For 11 films with (110) faces, the band gap, surface energy, electron affinity and ionisation energy were calculated with r2SCAN, using VASP 6.6.1, and the results are collected in the following table.

| crystal | crystal structure | film | band gap (eV) | surface energy (J/m²) | electron affinity (eV) | ionisation energy (eV) |
|---|---|---|---|---|---|---|
| LiF(110) | rock salt | 10.1 Å | 7.0 | 0.966 | 0.57 | 7.533 |
| Cs2IBr(110) | P4/mmm | 12.4 Å | 4.4 | 0.145 | 0.98 | 5.333 |
| Li3ICl2(110) | I4/mmm | 5.5 Å | 5.9 | 0.051 | 1.12 | 7.039 |
| CaBrCl(110) | P2/m | 10.6 Å | 5.2 | 0.324 | 1.99 | 7.148 |
| ZrHfO4(110) | I4_1/a | 3.6 Å | 4.2 | 1.079 | 2.22 | 6.420 |
| LuPO4(110) | I4_1/amd | 4.8 Å | 4.9 | 1.122 | 2.88 | 7.808 |
| TaNO(110) | P2_1/c | 10.5 Å | 2.1 | 1.876 | 3.40 | 5.531 |
| GaCuSe2(110) | I-42d | 3.9 Å | 2.3 | 0.358 | 3.48 | 5.782 |
| CdPb4Te5(110) | I4/m | 21.2 Å | 0.7 | 0.272 | 3.97 | 4.668 |
| GaP(110) | zinc blende | 13.6 Å | 1.2 | 0.924 | 4.31 | 5.545 |
| BSbO4(110) | I4_1/amd | 4.4 Å | 2.0 | 1.363 | 6.39 | 8.417 |

The largest electron affinity is found for BSbO4(110) and the smallest for LiF(110). As the band gap increases, the electron affinity mostly decreases. Not every pair follows this pattern. For CaBrCl(110) the band gap is 5.2 eV and for Cs2IBr(110) it is 4.4 eV, so CaBrCl(110) has the larger band gap, yet the electron affinity of CaBrCl(110), 1.99 eV, is larger than the 0.98 eV of Cs2IBr(110).